Distance to the site's neighbours and maximum atomic spin moment computed for point defects in crystals that contain silver

The table below lists the distance to the site's neighbours and maximum atomic spin moment of 9 point defects in crystals that contain silver, calculated with PBEsol in VASP.

```
crystal	crystal structure	defect	mean distance to neighbours (Å)	max. spin moment of an atom (μB)
CoAgO2	P6_3/mmc	Mg-doped, cell of 32 atoms	2.0064	0.23
NaAgF2	Pm	16.7% O	2.3248	0.45
TiAg3	Cu3Au type	25% Hf	2.9068	1.30
AgReO4	I4_1/a	Mo-doped, cell of 24 atoms	1.7896	0.14
Cu2AgPt	Pmm2	12.5% Mn	2.6764	3.64
CoCu2Ag	Pmm2	25% Li	2.5715	1.51
GaAgSe2	I-42d	6.25% Sb	2.6357	0.18
Al2CoAg	P4/mmm	6.25% Ge, −2.4% biaxial strain in the (001) plane	2.4040	0.48
CsAgO	I4/mmm	25% Pb	2.1974	0.20
```

Of all entries, TiAg3 with 25% Hf shows the largest distance to the site's neighbours, 2.9068 Å, and Mo-doped AgReO4 the smallest, 1.7896 Å. The distance to the site's neighbours tends to be larger where the maximum atomic spin moment is larger, although the trend is not strict. Not all crystals follow this pattern. The maximum atomic spin moment is larger for NaAgF2 with 16.7% O (0.45 μB) than for GaAgSe2 with 6.25% Sb (0.18 μB), whereas the distance to the site's neighbours of NaAgF2 with 16.7% O (2.3248 Å) is smaller than that of GaAgSe2 with 6.25% Sb (2.6357 Å).